Mean nearest-neighbour distance, bulk modulus and longitudinal speed of sound for crystals that contain thorium, as calculated

The following table holds 14 crystals that contain thorium. For each of them the mean nearest-neighbour distance, bulk modulus and longitudinal speed of sound were calculated with PET-OMat-S, and the program used was UPET.

| crystal | structure | mean nearest-neighbour distance (Å) | bulk modulus (GPa) | longitudinal speed of sound (km/s) |
|---|---|---|---|---|
| ThErAu2 | Pmma | 3.028 | 89 | 2.92 |
| ThBi2 | P4/nmm | 3.276 | 62 | 2.92 |
| ThNiPb | P-62m | 2.890 | 92 | 3.31 |
| Th5Sn3 | P6_3/mcm | 3.217 | 69 | 3.33 |
| ThGa | Cmcm | 2.891 | 76 | 3.57 |
| ThIrPb | P-62m | 2.966 | 122 | 3.59 |
| ThOs2 | cubic Laves | 2.891 | 204 | 3.61 |
| ThSbTe | P4/nmm | 3.240 | 70 | 3.61 |
| ThCo2 | P6/mmm | 2.533 | 102 | 3.63 |
| ThRu2 | cubic Laves | 2.870 | 163 | 3.67 |
| ThAl2Au2 | P4/nmm | 2.707 | 113 | 4.01 |
| ThPt5 | P6/mmm | 2.776 | 194 | 4.06 |
| Th3YP8 | Pm | 2.740 | 94 | 4.99 |
| Th2FeReB8 | Amm2 | 2.011 | 220 | 6.61 |

The bulk modulus is highest for Th2FeReB8, at 220 GPa, and lowest for ThBi2, at 62 GPa. In most of the table, the bulk modulus grows with the longitudinal speed of sound, so that a higher longitudinal speed of sound tends to come with a higher bulk modulus. Th3YP8 and ThOs2 go against the tendency. Although the longitudinal speed of sound of Th3YP8 is higher (4.99 km/s versus 3.61 km/s), its bulk modulus is lower than that of ThOs2 (94 GPa versus 204 GPa). A further exception is found for ThSbTe and ThNiPb. The longitudinal speed of sound of ThSbTe is higher (3.61 km/s against 3.31 km/s), but its bulk modulus of 70 GPa is lower than the 92 GPa of ThNiPb. With longitudinal speeds of sound of 3.57 km/s and 3.61 km/s, ThGa and ThOs2 are almost alike in this respect, yet the bulk modulus is 76 GPa for the one and 204 GPa for the other.